Films with (11-20) faces: mean nearest-neighbour distance and surface energy

Here we turn to 10 films with (11-20) faces, whose mean nearest-neighbour distance and surface energy were calculated with HSE06. All calculations were made in the unnamed code, and the table below sets out the results.

<table>
<tr><th>crystal</th><th>crystal structure</th><th>film</th><th>mean nearest-neighbour distance (Å)</th><th>surface energy (J/m²)</th></tr>
<tr><td>CsIBr2(11-20)</td><td>R-3m</td><td>6.4 Å</td><td>2.9553</td><td>0.035</td></tr>
<tr><td>SrTa2O6(11-20)</td><td>P-31m</td><td>5.3 Å</td><td>1.9358</td><td>0.739</td></tr>
<tr><td>ZnAlPS(11-20)</td><td>R3m</td><td>9.6 Å</td><td>2.2999</td><td>0.734</td></tr>
<tr><td>Mg3N2(11-20)</td><td>R-3c</td><td>8.1 Å</td><td>2.0337</td><td>1.647</td></tr>
<tr><td>Zn2Cd2SeS3(11-20)</td><td>R3m</td><td>10.0 Å</td><td>2.3977</td><td>0.364</td></tr>
<tr><td>ZnInAsTe(11-20)</td><td>R3m</td><td>4.3 Å</td><td>2.5067</td><td>0.327</td></tr>
<tr><td>CaCu2S2(11-20)</td><td>P-3m1</td><td>7.7 Å</td><td>2.3961</td><td>0.600</td></tr>
<tr><td>MgTiO3(11-20)</td><td>R3c</td><td>7.6 Å</td><td>1.8640</td><td>1.420</td></tr>
<tr><td>MgTe(11-20)</td><td>NiAs type</td><td>12.5 Å</td><td>2.8628</td><td>0.330</td></tr>
<tr><td>BaAgP(11-20)</td><td>P6_3/mmc</td><td>6.6 Å</td><td>2.7288</td><td>0.822</td></tr>
</table>

As a broad tendency, the crystals with the larger mean nearest-neighbour distance are those with the lower surface energy, but the tendency admits exceptions. BaAgP(11-20) is an exception: its mean nearest-neighbour distance is larger than that of CaCu2S2(11-20) (2.7288 Å against 2.3961 Å), yet its surface energy is higher, 0.822 J/m² against 0.600 J/m². Among the 3 crystals that contain magnesium, the mean surface energy is 1.132 J/m². The remaining crystals have a mean of 0.517 J/m².